Below are 11 crystals that contain zinc with their minimum direct gaps, as calculated using GPAW with HSE06@PBE. Prior to the calculations, each structure was relaxed with r2SCAN. No calculation is behind the mean atomic mass. It is fixed by the formula.

| crystal | structure | minimum direct gap (eV) | mean atomic mass (u) |
|---|---|---|---|
| Mg5ZnO6 | P-6m2 | 4.6 | 24 |
| MgZnO2 | P-6m2 | 3.9 | 30 |
| Sr2ZnP2 | I4/mmm | 1.7 | 61 |
| Mg2Zn2Se3S | Pm | 2.8 | 56 |
| MgZnTe2 | Cm | 2.6 | 86 |
| ZnO | P4_2/mnm | 2.6 | 41 |
| Mg3ZnSi2Ge2N8 | P1 | 4.8 | 28 |
| Mg3Zn2Cd3Te8 | Pm | 1.9 | 98 |
| Li2ZnSnS4 | Pc | 3.3 | 41 |
| ZnCd3Te4 | Cm | 1.4 | 114 |
| ZnHgSeS | P3m1 | 1.2 | 94 |

Mean atomic mass and minimum direct gap tend to move in opposite directions here, with some exceptions. One exception: Mg2Zn2Se3S has the higher mean atomic mass (56 u against 41 u for ZnO), yet its minimum direct gap (2.8 eV) is larger than that of ZnO (2.6 eV). The largest minimum direct gap in the table belongs to Mg3ZnSi2Ge2N8 (4.8 eV), the smallest to ZnHgSeS (1.2 eV). For the 6 entries that contain magnesium, the mean minimum direct gap comes to 3.4 eV. For the rest it is 2.0 eV.